We calculated the estimated Vickers hardness, minimum optical phonon frequency, bulk modulus and longitudinal speed of sound of 12 crystals that contain gallium with MACE-MPA-0, using MACE, and collected the results in the table below.

| crystal | estimated Vickers hardness (GPa) | min. optical phonon at Γ (cm⁻¹) | bulk modulus (GPa) | longitudinal speed of sound (km/s) |
|---|---|---|---|---|
| AlGa3SbAs3 (Cm) | 4.4 | 53.66 | 58.93 | 4.489 |
| GaP (R-3m) | 6.1 | 77.24 | 84.26 | 5.842 |
| Ga2In3Sb4As (R3m) | 3.0 | 27.19 | 43.94 | 3.623 |
| Ga4InN5 (I-4) | 13.0 | 143.70 | 146.88 | 6.499 |
| AlGaIn6N8 (P3m1) | 9.2 | 77.99 | 128.83 | 5.759 |
| GaInAs2 (P-4m2) | 3.7 | 64.98 | 55.64 | 4.131 |
| Al2GaBN4 (Pmm2) | 17.6 | 158.64 | 212.81 | 9.443 |
| AlGaIn4As6 (Cm) | 3.5 | 44.56 | 56.16 | 4.164 |
| AlGa2As2N (Pm) | 4.9 | 60.56 | 71.20 | 4.858 |
| Ga6As4PN (Pm) | 5.1 | 53.34 | 70.14 | 4.785 |
| AlGaBSb3 (C222_1) | 3.8 | 56.64 | 58.96 | 4.254 |
| Ga5As4P (I-4m2) | 5.5 | 61.06 | 68.68 | 4.899 |

A higher estimated Vickers hardness was, as a rule, accompanied by a higher minimum optical phonon frequency. The comparison of Ga6As4PN with GaInAs2 ran counter to this: an estimated Vickers hardness of 5.1 GPa against 3.7 GPa came with a minimum optical phonon frequency of 53.34 cm⁻¹ against 64.98 cm⁻¹, so the minimum optical phonon frequency of Ga6As4PN was lower. The calculations placed Al2GaBN4 at the top of the range in minimum optical phonon frequency, with 158.64 cm⁻¹, and Ga2In3Sb4As at the bottom, with 27.19 cm⁻¹.